Crystals of space group R-3m: minimum optical phonon frequency and elastic constant C33

The minimum optical phonon frequency and elastic constant C33 of 8 crystals of space group R-3m were calculated with PET-OMat-S in UPET, and the results are collected in the following table. No calculation is needed for the mean atomic mass, which follows from the composition given by the formula.

| crystal | mean atomic mass (u) | min. optical phonon at Γ (cm⁻¹) | C33 (GPa) |
|---|---|---|---|
| ZrVN2 | 42.55 | 156 | 394 |
| TiCrC2 | 30.97 | 138 | 438 |
| Co3Cu | 60.09 | 92 | 326 |
| Nb7Fe6 | 75.80 | 72 | 192 |
| GaFe3Bi | 89.25 | 66 | 168 |
| Ta2Nb3N5 | 71.07 | 64 | 300 |
| Ta4W3 | 182.19 | 20 | 332 |
| Rb2Na2PCl | 47.22 | -73 | 14 |

The elastic constant C33 ranges from 14 GPa for Rb2Na2PCl to 438 GPa for TiCrC2. Elastic constant C33 and minimum optical phonon frequency are positively correlated in this set: crystals whose elastic constant C33 is higher mostly have a higher minimum optical phonon frequency. Ta4W3 and Nb7Fe6 run counter to this tendency. With 332 GPa, Ta4W3 has a higher elastic constant C33 than Nb7Fe6 with 192 GPa, but a lower minimum optical phonon frequency: 20 cm⁻¹ compared with 72 cm⁻¹. In the table, negative phonon frequencies stand for imaginary frequencies. Where they occur, the structure is not stable in the given form.